### Crystals of three elements and their net spin moments per atom

The table below lists the net spin moments per atom of 10 crystals of three elements, as calculated with LDA in SIESTA. The mean atomic mass follows from the formula and is therefore not a calculated result.

```
crystal           net moment per atom (μB)  mean atomic mass (u)
Ti3WO8 (C2/m)                        0.000                    38
Mn4Te3Se (Pm-3m)                     2.155                    85
MnBi2Te4 (R-3m)                      0.714                   140
YMn2Al3 (P6/mmm)                     0.670                    47
AlFeRe2 (Pmmm)                       0.000                   114
HfTa2Fe (P4/mmm)                     0.112                   149
MnPdGe (P-62m)                       1.086                    78
ReSnSe4 (P2/m)                       0.000                   103
V4Co7Ge6 (Im-3m)                     0.279                    62
CaCoO2 (P4/mmm)                      0.402                    33
```

Sorting the crystals by mean atomic mass gives no recognizable order in the net spin moment per atom.